Below are the gap between filled and empty levels and maximum atomic spin moment of 6 point defects in crystals that contain nitrogen. Every value was computed with optB86b-vdW using VASP 6.6.1. The crystal structures were relaxed beforehand with r2SCAN.

| crystal | crystal structure | defect | gap between filled and empty levels (eV) | max. spin moment of an atom (μB) |
|---|---|---|---|---|
| BN | wurtzite | B vacancy, cell of 47 atoms | 0.42 | 0.430 |
| MgCN2 | P6_3/mmc | Au-doped, cell of 72 atoms | 0.21 | 0.384 |
| Si3Ge3N8 | P-6 | Ge vacancy, cell of 27 atoms | 0.00 | 0.577 |
| Ga2B3N5 | Cm | N vacancy (site 2 of 5), cell of 29 atoms | 0.02 | 0.150 |
| GaN | wurtzite | Te-doped, cell of 36 atoms | 0.00 | 0.222 |
| Si3Sn3N8 | Pm | B-doped, cell of 28 atoms | 0.00 | 0.190 |

Knowing the maximum atomic spin moment of a crystal in this table tells one little about its gap between filled and empty levels.